For 8 crystals that contain copper, the table gives the basal-plane product of resistivity and mean free path and density as calculated with r2SCAN in the unnamed code.

| crystal | structure | basal-plane product of resistivity and mean free path (×10⁻¹⁶ Ω m²) | density (g/cm³) |
|---|---|---|---|
| Al3Cu | I4/mmm | 5.9 | 4.1 |
| SrCuO2 | P4/mmm | 13.7 | 5.8 |
| BaNiCu2 | R3m | 10.1 | 6.5 |
| Al3CuRu2 | P4/mmm | 11.0 | 7.3 |
| NbCu | NiAs type | 25.1 | 8.0 |
| Zn2CdCu | P4/mmm | 10.4 | 8.5 |
| NiCu2 | I4/mmm | 6.0 | 9.3 |
| NbCuRhRu | P4mm | 12.5 | 10.5 |

Knowing the basal-plane product of resistivity and mean free path of a crystal here says little about its density. Similar basal-plane products of resistivity and mean free path, 5.9 ×10⁻¹⁶ Ω m² and 6.0 ×10⁻¹⁶ Ω m², go with clearly different densities in Al3Cu and NiCu2: 4.1 g/cm³ and 9.3 g/cm³.